# Lattice parameter a, minimum optical phonon frequency and formation energy of crystals of the NiAs type, calculated values

I computed the lattice parameter a, minimum optical phonon frequency and formation energy for 10 crystals of the NiAs type with MACE-MPA-0, using MACE, and collect the results in the following table.

| crystal | a (Å) | min. optical phonon at Γ (cm⁻¹) | formation energy (eV/atom) |
|---|---|---|---|
| CuBi | 4.407 | 43.7 | 0.093 |
| CuSn | 4.193 | 93.5 | −0.016 |
| NiBi | 4.169 | 86.6 | −0.036 |
| NbPt | 4.061 | 52.1 | −0.092 |
| LiB | 4.020 | 125.7 | −0.174 |
| NiSn | 3.985 | 132.3 | −0.246 |
| CoB | 3.213 | 239.3 | −0.256 |
| NiAs | 3.689 | 96.7 | −0.288 |
| PtSb | 4.226 | 49.3 | −0.438 |
| TiS | 3.269 | 199.2 | −1.450 |

In this table CuBi has the largest lattice parameter a, 4.407 Å, and CoB the smallest, 3.213 Å. In most cases, the crystal with the larger lattice parameter a has the lower minimum optical phonon frequency. Not every pair follows this. For CuSn the lattice parameter a is 4.193 Å and for NbPt it is 4.061 Å, so CuSn has the larger lattice parameter a, yet the minimum optical phonon frequency of CuSn, 93.5 cm⁻¹, is higher than that of NbPt, 52.1 cm⁻¹.